## Calculated lattice parameter a, Young's modulus and lattice parameter b of crystals of space group Fmmm that contain silicon

Calculations with PET-MAD-S 1.6 in UPET gave the lattice parameter a, Young's modulus and lattice parameter b shown below for 6 crystals of space group Fmmm that contain silicon.

```
crystal	a (Å)	Young's modulus (GPa)	b (Å)
CdSi4	4.9076	54	5.941
AgSi4	4.9101	71	5.952
Ti8Si7Ge	7.2331	136	8.622
VW2Si4Ge2	4.5511	364	7.872
W2MoSi6	4.5277	404	7.796
W3Mo2Si10	4.5284	408	7.795
```

Sorting by Young's modulus shows a tendency: a higher Young's modulus is usually paired with a smaller lattice parameter a. The tendency does not hold for Ti8Si7Ge and CdSi4. Although Ti8Si7Ge has the higher Young's modulus, 136 GPa against 54 GPa, its lattice parameter a of 7.2331 Å is larger than the 4.9076 Å of CdSi4.

The Young's modulus is highest for W3Mo2Si10, at 408 GPa, and lowest for CdSi4, at 54 GPa. Mean Young's modulus: 392 GPa for the 3 crystals that contain tungsten, 87 GPa for the rest.